Crystals that contain nickel and their computed formation energy, maximum atomic spin moment and volume per atom

For 13 crystals that contain nickel, we calculated formation energy, maximum atomic spin moment and volume per atom with PBE+U as implemented in VASP, and the results are collected below.

```
crystal      structure  formation energy (eV/atom)  max. spin moment of an atom (μB)  volume per atom (Å³)
EuNi10P2        P4/nmm                       -0.29                               6.6                  12.0
CrNi3Ag3O8        R-3m                       -1.03                               2.8                  12.6
Ni2Bi3O7        Cmc2_1                       -1.39                               1.8                  13.7
Na2Cr3NiO8        R-3m                       -1.91                               2.3                  11.5
RbNiRe2O8          P-3                       -1.98                               1.7                  18.0
Sr2LaNi4O8        Amm2                       -2.05                               1.7                  13.8
Rb2LiNi3F12       C2/m                       -2.37                               1.1                  14.2
Ca5VNi2O10      I4/mmm                       -2.40                               1.2                  12.4
VNiCuF6         P4_2nm                       -2.44                               2.2                  12.3
Cs2KNi3F9     P6_3/mmc                       -2.62                               1.8                  15.3
RbMnNiF6          Imma                       -2.74                               3.8                  15.7
Cs4Mn3NiF12       R-3m                       -2.92                               4.7                  17.9
Ba2Zn2NiF10       C2/m                       -3.20                               1.8                  14.2
```

Of all entries, EuNi10P2 has the largest maximum atomic spin moment, at 6.6 μB, and Rb2LiNi3F12 the smallest, at 1.1 μB. In this table, the maximum atomic spin moment and the volume per atom show no clear relation to each other.